The shear modulus and mean nearest-neighbour distance of crystals that contain lanthanum

The table below lists the shear modulus and mean nearest-neighbour distance of 10 crystals that contain lanthanum, all calculated with MACE-MPA-0 in MACE 0.3.16.

| crystal | structure | shear modulus (GPa) | mean nearest-neighbour distance (Å) |
|---|---|---|---|
| La8Se3S3N4 | Pm | 29.1 | 2.5899 |
| La2MgZrO6 | P2_1/c | 67.1 | 2.1742 |
| La4ZrHf2O12 | R-3 | 71.0 | 2.1570 |
| NaLa3Au2O6 | C2/m | 26.8 | 2.1530 |
| LaSc2InO6 | R3 | 57.4 | 2.1403 |
| La3Y3Ta2O14 | C2 | 70.7 | 2.1336 |
| LaYGa2O6 | P4/mmm | 93.7 | 2.0963 |
| La4HfTi3O14 | R-3m | 84.2 | 2.0863 |
| LaTaGe2O6 | C2/m | 37.5 | 2.0313 |
| La2AlNiO6 | C2/m | 46.9 | 2.0021 |

Of all the crystals in the table, La8Se3S3N4 has the largest mean nearest-neighbour distance, at 2.5899 Å, and La2AlNiO6 has the smallest, at 2.0021 Å. Among these crystals, no consistent link between the mean nearest-neighbour distance and the shear modulus stands out. NaLa3Au2O6 and LaSc2InO6 are a near match in mean nearest-neighbour distance (2.1530 Å and 2.1403 Å) but not in shear modulus, which is 26.8 GPa for NaLa3Au2O6 and 57.4 GPa for LaSc2InO6.